**A table of volume per atom and density for crystals that contain mercury**

The volume per atom and density given below for 8 crystals that contain mercury come from calculations with PBEsol in VASP 6.6.1. The mean atomic mass is not a result of the calculations but follows directly from the formula.

```
crystal       structure  mean atomic mass (u)  volume per atom (Å³)  density (g/cm³)
HgZnTe2           P-4m2                   130                  31.1              7.0
SrCa2Hg3          P-3m1                   128                  27.3              7.8
Rb2HgSnTe4        I-42m                   125                  35.2              5.9
Cd4HgSe5            I-4                   105                  28.4              6.1
CuAgHgGeSe4         I-4                    95                  24.3              6.5
Zn2HgTeS2          P3m1                    87                  23.8              6.1
Mg4Hg4Se3S5         R3m                    81                  25.3              5.3
Na2HgSiTeSe3         Cm                    80                  27.2              4.9
```

The mean atomic mass and the density broadly rise together: a higher mean atomic mass usually comes with a higher density. Rb2HgSnTe4 and CuAgHgGeSe4 go against this tendency: with a mean atomic mass of 125 u, Rb2HgSnTe4 exceeds CuAgHgGeSe4 (95 u) in this respect, yet its density, 5.9 g/cm³, is lower than that of CuAgHgGeSe4, 6.5 g/cm³. The volume per atom of Rb2HgSnTe4 is 35.2 Å³, against 24.3 Å³ for CuAgHgGeSe4. Because density is the mean atomic mass divided by this volume, the extra room makes Rb2HgSnTe4 the less dense crystal even though its atoms are heavier. Calculations of this kind leave open whether every crystal here can be made, and some of them exist only on paper.